## Table of crystals of space group Fm-3m with their computed minimum direct gaps

What you see in the table are the minimum direct gaps of 14 crystals of space group Fm-3m, calculated with MS2 using VASP. The crystal structures were relaxed beforehand with PBEsol, and these calculations start from those structures. We didn't compute the mean atomic mass. It is set by the formula of each crystal.

\begin{tabular}{lrr}
\hline
crystal & mean atomic mass (u) & minimum direct gap (eV) \\
\hline
Cs2YAgCl6 & 67.5 & 4.431 \\
La2TiFeS6 & 57.4 & 0.698 \\
Ba2ZnTeO6 & 56.4 & 1.103 \\
CaTi2SnO6 & 35.1 & 1.694 \\
Na6Se2ClO8F & 26.6 & 4.392 \\
YTaGe2O6 & 51.1 & 1.401 \\
BaSrTi2O6 & 41.7 & 2.169 \\
K2TaNbO6 & 44.8 & 1.986 \\
La2HfFeS6 & 70.5 & 1.126 \\
Ba2ZnWO6 & 62.0 & 3.308 \\
BaSrHf2O6 & 67.8 & 3.870 \\
Ba2ZnMoO6 & 53.2 & 2.590 \\
Na6Te2ClO8F & 32.0 & 3.420 \\
BaSrZr2O6 & 50.3 & 3.562 \\
\hline
\end{tabular}

Of all the crystals here, Cs2YAgCl6 has the largest minimum direct gap, at 4.431 eV, and La2TiFeS6 has the smallest, at 0.698 eV. Sorting by minimum direct gap tells you little about the mean atomic mass. The two don't follow each other in any obvious way in this set. Averaged over the 3 crystals that contain chlorine, the minimum direct gap is 4.081 eV. Over the remaining crystals it is 2.137 eV. Whether all of these crystals can be made is not something these calculations show. Some exist only on paper.